### Results for point defects in crystals that contain gallium: density of states near the Fermi level and substitution energy

The table below lists density of states near the Fermi level and substitution energy for 12 point defects in crystals that contain gallium, all calculated with PBEsol in VASP 6.6.1.

```
crystal     crystal structure                                                              defect  DOS within 0.4 eV of the Fermi level (states/eV per atom)  substitution energy (eV)
AlGa2AsN2                P3m1                                          Cd-doped, cell of 24 atoms                                                       0.09                       1.8
Ga2InSb2As               P3m1                                          Te-doped, cell of 24 atoms                                                       0.13                      -0.2
Ga2SbAs                   R3m                                          Ge-doped, cell of 28 atoms                                                       0.13                       0.7
AlGaAsN                  P3m1  Be-doped, −1% biaxial strain in the (0001) plane, cell of 36 atoms                                                       0.14                      -0.3
GaInSbAs                 P3m1                                          Si-doped, cell of 36 atoms                                                       0.18                       1.1
LiGaAg2               Heusler                                          Si-doped, cell of 32 atoms                                                       0.27                       0.4
MnGa4                   Im-3m                                          Zn-doped, cell of 30 atoms                                                       0.34                       0.1
GaInTe2                  R-3m                                          Cd-doped, cell of 28 atoms                                                       0.40                       0.0
GaGeSbTe4                   –                                   Sn-doped, sheet, cell of 28 atoms                                                       0.42                      -0.4
Ti4AlGaC2               P-6m2                                          Si-doped, cell of 32 atoms                                                       0.43                       3.5
SrGa2                  P6/mmm                                          Ca-doped, cell of 24 atoms                                                       0.45                       0.1
Ga3AlAs4                Pm-3m                                          Cd-doped, cell of 32 atoms                                                       0.49                       0.6
```

At one end of the density of states near the Fermi level range we find Cd-doped Ga3AlAs4 with 0.49 states/eV per atom, and at the other end Cd-doped AlGa2AsN2 with 0.09 states/eV per atom. There is no obvious pattern linking the substitution energy to the density of states near the Fermi level in these results. Among the crystals that contain arsenic, 6 in number, the mean density of states near the Fermi level is 0.19 states/eV per atom. For the other crystals it is 0.39 states/eV per atom.

The defect energies assume atoms are exchanged with the pure elements, and the defects carry no charge.